### On the maximum zone-centre phonon frequency without LO shift, mean nearest-neighbour distance and minimum optical phonon frequency of crystals of three elements

For 12 crystals of three elements, the table gives the maximum zone-centre phonon frequency without LO shift, mean nearest-neighbour distance and minimum optical phonon frequency as calculated with PET-OMAD-S in UPET. Only the mean atomic mass comes from the formula. It is not an outcome of the calculations.

| crystal | structure | max. phonon at Γ, no LO shift (cm⁻¹) | mean nearest-neighbour distance (Å) | mean atomic mass (u) | min. optical phonon at Γ (cm⁻¹) |
|---|---|---|---|---|---|
| V3B2C | Amm2 | 1119 | 1.8718 | 31 | 172.29 |
| SrZn2N2 | P-3m1 | 463 | 2.2153 | 49 | 130.94 |
| LiHfPd2 | Heusler | 377 | 2.7256 | 100 | 122.30 |
| MgInGe | half-Heusler | 173 | 2.8600 | 71 | 117.95 |
| ZrHfGa | Ima2 | 234 | 2.7752 | 113 | 78.80 |
| AlGa4As5 | Imm2 | 350 | 2.4529 | 68 | 58.58 |
| InMo3Se3 | P6_3/m | 286 | 2.6961 | 91 | 39.42 |
| In2IBr | Cm | 112 | 3.0934 | 109 | 21.49 |
| BaSnS3 | P6_3/mmc | 338 | 2.7219 | 70 | −38.56 |
| Ca3Zn4P4 | Immm | 320 | 2.5532 | 46 | −58.48 |
| NaBiS2 | P-6m2 | 342 | 2.6269 | 74 | −105.31 |
| ZrTiO4 | Cmmm | 772 | 1.9840 | 34 | −175.64 |

A higher mean atomic mass is, for the most part, accompanied by a larger mean nearest-neighbour distance. The tendency does not hold for LiHfPd2 and MgInGe. Although LiHfPd2 has a higher mean atomic mass (100 u, compared with 71 u), its mean nearest-neighbour distance is smaller: 2.7256 Å against 2.8600 Å. Of the crystals in the table, In2IBr has the largest mean nearest-neighbour distance, 3.0934 Å, and V3B2C the smallest mean nearest-neighbour distance, 1.8718 Å. A negative frequency in the table should be read as an imaginary one. It signals that this form of the structure is not stable.